The outward shift of the neighbours and density of states near the Fermi level given here for 15 point defects in crystals that contain hafnium are calculated values (PBEsol, GPAW).

| crystal | crystal structure | defect | mean outward shift of neighbours (Å) | DOS within 0.4 eV of the Fermi level (states/eV per atom) |
|---|---|---|---|---|
| HfTaC2 | R-3m | Ta vacancy, cell of 27 atoms | 0.09 | 0.242 |
| ZrHf3C4 | Cmmm | Zr vacancy, cell of 31 atoms | 0.09 | 0.274 |
| HfAgGe | I4/mmm | Ag-on-Ge antisite, cell of 30 atoms | 0.05 | 0.363 |
| HfNbC2 | P4/mmm | Hf-on-Nb antisite, cell of 32 atoms | 0.03 | 0.266 |
| HfTi2TaSi8 | Pm | Ti-on-Si antisite (site 6 of 8), cell of 24 atoms | 0.02 | 0.389 |
| ScHf2C3 | P-3m1 | Sc-on-Hf antisite, cell of 24 atoms | 0.02 | 0.365 |
| Hf2InC | P6_3/mmc | Hf-on-In antisite, cell of 32 atoms | 0.00 | 0.405 |
| ZrHf | WC type | Hf-on-Zr antisite, cell of 36 atoms | −0.01 | 0.978 |
| HfTaNbC3 | P3m1 | Ta-on-Hf antisite, cell of 24 atoms | −0.04 | 0.311 |
| HfSi | Pnma | Si-on-Hf antisite, cell of 32 atoms | −0.04 | 0.350 |
| Hf6Ga2Fe | P-62m | Fe-on-Hf antisite (13-fold site), cell of 27 atoms | −0.04 | 0.979 |
| HfTi3Ge4 | Pmmm | Ti vacancy (next to 8 Ge and 4 Ti), cell of 31 atoms | −0.04 | 0.650 |
| HfTiSi2 | Pmc2_1 | Ti vacancy, cell of 31 atoms | −0.05 | 0.420 |
| Hf2Cu | I4/mmm | Cu-on-Hf antisite, −1% biaxial strain in the (001) plane, cell of 27 atoms | −0.05 | 0.701 |
| HfTaTe2S2 | – | Hf vacancy, sheet, cell of 35 atoms | −0.11 | 0.427 |

In general, the outward shift of the neighbours is smaller where the density of states near the Fermi level is higher. One deviation concerns the Ti-on-Si antisite in HfTi2TaSi8 and the Ta-on-Hf antisite in HfTaNbC3: with 0.389 states/eV per atom against 0.311 states/eV per atom, the Ti-on-Si antisite in HfTi2TaSi8 has the higher density of states near the Fermi level, yet its outward shift of the neighbours, 0.02 Å, is larger than the −0.04 Å of the Ta-on-Hf antisite in HfTaNbC3. For the 6 crystals that contain carbon, the mean outward shift of the neighbours is 0.03 Å. For the remaining crystals it is −0.03 Å.